# Calculated formation energy and net spin moment per atom across crystals that contain ruthenium

Calculations with PBE in GPAW 26.7.0 supply the formation energy and net spin moment per atom of 12 crystals that contain ruthenium, which the following table sets side by side. One column, the mean atomic mass, stands apart: the formula determines it, not the calculations.

| crystal | structure | mean atomic mass (u) | formation energy (eV/atom) | net moment per atom (μB) |
|---|---|---|---|---|
| La2AlRuO6 | C2/m | 50.2 | -2.64 | 0.100 |
| LaScRu2O6 | R3 | 48.2 | -2.06 | 0.200 |
| Ti2IrRuO8 | Cmm2 | 43.1 | -1.90 | 0.075 |
| Ca2RuSnO6 | P4/mmm | 39.6 | -1.84 | 0.190 |
| TiFe2RuO6 | R3 | 35.7 | -1.59 | 0.002 |
| CrRuO3 | R3c | 40.2 | -1.31 | 0.000 |
| Na2RuO3 | C2/m | 32.5 | -1.31 | 0.333 |
| NbCoNiRu | Pmmm | 77.9 | -0.22 | 0.255 |
| Zn2Fe3RuGe2 | I4mm | 68.1 | 0.04 | 0.351 |
| Fe2PdRu | P4/mmm | 79.8 | 0.08 | 1.189 |
| CoRuH3 | Cmcm | 32.6 | 0.23 | 0.436 |
| Co2Ru | antifluorite | 73.0 | 0.76 | 0.766 |

Where the net spin moment per atom is larger, the formation energy tends to be higher too. The trend does not hold for LaScRu2O6 and CrRuO3. The net spin moment per atom of LaScRu2O6 (0.200 μB) exceeds that of CrRuO3 (0.000 μB), while the formation energy of LaScRu2O6 (-2.06 eV/atom) is lower than the -1.31 eV/atom of CrRuO3. The 7 crystals that contain oxygen have a mean formation energy of -1.81 eV/atom, while the others average 0.18 eV/atom. No crystal here has a formation energy above that of Co2Ru, 0.76 eV/atom, and none falls below that of La2AlRuO6, -2.64 eV/atom.